Below are 7 crystals of space group P4/mbm with their volume per atom, formation energy and density. We computed them with HSE06, using the unnamed plane-wave code. Unlike the other columns, the mean atomic mass follows directly from the formula.

| crystal | mean atomic mass (u) | volume per atom (Å³) | formation energy (eV/atom) | density (g/cm³) |
|---|---|---|---|---|
| SnSeS | 77 | 24.12 | -0.163 | 5.3 |
| SiSeS | 46 | 19.28 | 0.325 | 4.0 |
| GeSeS | 61 | 20.72 | 0.066 | 4.9 |
| PbSeS | 106 | 25.42 | -0.333 | 6.9 |
| Nb3B2 | 60 | 12.54 | -0.788 | 8.0 |
| NiPdB | 59 | 10.23 | -0.139 | 9.5 |
| Ti2VSi2 | 41 | 14.24 | -0.795 | 4.7 |

Crystals with a larger volume per atom mostly have a higher mean atomic mass as well. Compare SiSeS and Nb3B2. SiSeS has a larger volume per atom (19.28 Å³, against 12.54 Å³ for Nb3B2), but a lower mean atomic mass (46 u, against 60 u). A further case is Ti2VSi2 against NiPdB. With 14.24 Å³, Ti2VSi2's volume per atom is larger than the 10.23 Å³ of NiPdB. Even so, Ti2VSi2's mean atomic mass of 41 u is lower than the 59 u of NiPdB. Crystals that contain sulfur (4 of them) average 22.39 Å³ in volume per atom, the rest 12.34 Å³. The volume per atom is largest for PbSeS, with 25.42 Å³, and smallest for NiPdB, with 10.23 Å³. The series SiSeS 19.28 Å³, GeSeS 20.72 Å³, SnSeS 24.12 Å³, PbSeS 25.42 Å³ shows the volume per atom increasing steadily down the group.